In this example, SIESTA and PBE were used to calculate the volume per atom and density for 8 crystals of space group Pm, and the results are collected in the table below. The column with the mean atomic mass is worked out from the formula and is not an output of the calculations.

| crystal | mean atomic mass (u) | volume per atom (Å³) | density (g/cm³) |
|---|---|---|---|
| Si5GeSn2 | 56.3 | 24.66 | 3.79 |
| Mg5Zn5Au2 | 70.2 | 18.34 | 6.36 |
| Mg5Zn5Ag2 | 55.3 | 18.19 | 5.05 |
| Ti2PdRuGe4 | 74.2 | 16.68 | 7.39 |
| Co2Ni2SiGe3 | 60.2 | 13.23 | 7.55 |
| Ta5Nb2WC6 | 96.2 | 12.33 | 12.95 |
| Ta3Nb3C4N2 | 74.8 | 12.06 | 10.30 |
| Si3Ge3N8 | 29.6 | 11.81 | 4.16 |

A quick scan shows that the density ranges from 3.79 g/cm³ for Si5GeSn2 up to 12.95 g/cm³ for Ta5Nb2WC6. As a general pattern, the mean atomic mass tends to be higher where the density is higher. Some crystals may not follow it.

Exceptions do occur, such as Mg5Zn5Ag2 compared with Si5GeSn2. With 5.05 g/cm³ against 3.79 g/cm³, Mg5Zn5Ag2 has the higher density, but its mean atomic mass (55.3 u) is lower than that of Si5GeSn2 (56.3 u). Compare the volumes per atom: 24.66 Å³ for Si5GeSn2 and 18.19 Å³ for Mg5Zn5Ag2. This explains why Si5GeSn2 is the less dense crystal even though its atoms are heavier, because density is mean atomic mass divided by volume per atom. Of the crystals listed, 3 contain silicon. Their mean density is 5.17 g/cm³, while the others have a mean of 8.41 g/cm³.

Calculations of this kind do not tell us whether all of these crystals can be made, and some of them exist only on paper.